The table lists the Fermi velocity, density and lattice parameter a of 8 crystals with the half-Heusler structure, calculated with HSEsol in the unnamed plane-wave code.

```
crystal  mean Fermi velocity (×10⁵ m/s)  density (g/cm³)  a (Å)
PtRhSi                            11.34            12.59  5.562
PdPtSi                             7.55            12.24  5.634
CoPtSi                             9.62            11.87  5.404
InAuSn                            12.77            10.10  6.567
PtSiGe                            11.03             9.91  5.831
InNiSn                            12.68             8.59  6.091
InCuSn                            13.15             7.85  6.311
LiInSn                            12.61             6.07  6.409
```

The Fermi velocity ranges from 7.55 ×10⁵ m/s for PdPtSi to 13.15 ×10⁵ m/s for InCuSn. The Fermi velocity and the lattice parameter a mostly rise together across the table. PtRhSi and PdPtSi run against this tendency: PtRhSi has the higher Fermi velocity (11.34 ×10⁵ m/s against 7.55 ×10⁵ m/s), yet its lattice parameter a is smaller, 5.562 Å against 5.634 Å. Split by whether they contain indium, the crystals differ in mean Fermi velocity: 12.80 ×10⁵ m/s for those 4, 9.88 ×10⁵ m/s for the others.